### Calculated density and volume per atom, crystals of space group C2/m that contain antimony

Calculations with vdW-DF-C09 in SIESTA 5.4.2 gave the density and volume per atom of 8 crystals of space group C2/m that contain antimony, which are listed in the table. The mean atomic mass was worked out from the formula and was not part of the computed results.

```
crystal	mean atomic mass (u)	density (g/cm³)	volume per atom (Å³)
Sb2S3	67.9	4.88	23.1
AlBSb2	70.3	5.17	22.6
SbSeS	77.6	5.25	24.5
K4AgAuSb2	88.1	4.62	31.7
InSbSe3	94.7	6.03	26.1
GaSbTeSe2	95.4	6.04	26.2
BiSbTe4	140.2	7.19	32.4
BiSbTe3	142.7	7.10	33.4
```

The highest density in the table belonged to BiSbTe4 (7.19 g/cm³), the lowest to K4AgAuSb2 (4.62 g/cm³). In most pairs of crystals, the one with the higher mean atomic mass also had the higher density.

An example that did not follow was K4AgAuSb2 against AlBSb2. The mean atomic mass was 88.1 u for K4AgAuSb2 and 70.3 u for AlBSb2, yet the density of K4AgAuSb2 (4.62 g/cm³) was lower than that of AlBSb2 (5.17 g/cm³). The lower density of K4AgAuSb2 comes entirely from the space its atoms occupy. Its volume per atom is 31.7 Å³, compared with 22.6 Å³ for AlBSb2, and this more than offsets its heavier atoms. The 3 crystals that contain tellurium averaged 6.78 g/cm³ in density, while all other crystals averaged 5.19 g/cm³.